**Notes on effective hole mass and band gap in crystals that contain aluminium**

Table of effective hole mass and band gap, calculated with LDA in GPAW, covering 6 crystals that contain aluminium. Geometries: taken from a prior relaxation with r2SCAN. The mean atomic mass needs no calculation beyond the formula.

```
crystal     structure  hole mass (mₑ)  mean atomic mass (u)  band gap (eV)
Al4Sb3As         Amm2             0.2                    69            0.4
AlTlCdTe4         I-4             0.2                   122            0.5
Sc3Al2InN6         C2             0.5                    32            1.2
InAlN2         Pca2_1             0.6                    42            1.6
YAlN2            P3m1             1.7                    36            1.8
YAlO3            R-3c             0.9                    33            5.0
```

YAlO3 has the largest band gap, at 5.0 eV. Al4Sb3As has the smallest, at 0.4 eV. The effective hole mass broadly follows the band gap: a larger band gap usually comes with a larger effective hole mass. YAlO3 goes against this: its band gap is larger than that of YAlN2 (5.0 eV against 1.8 eV), yet its effective hole mass of 0.9 mₑ is smaller than the 1.7 mₑ of YAlN2. Expect the LDA band gaps to be on the small side compared with measured ones.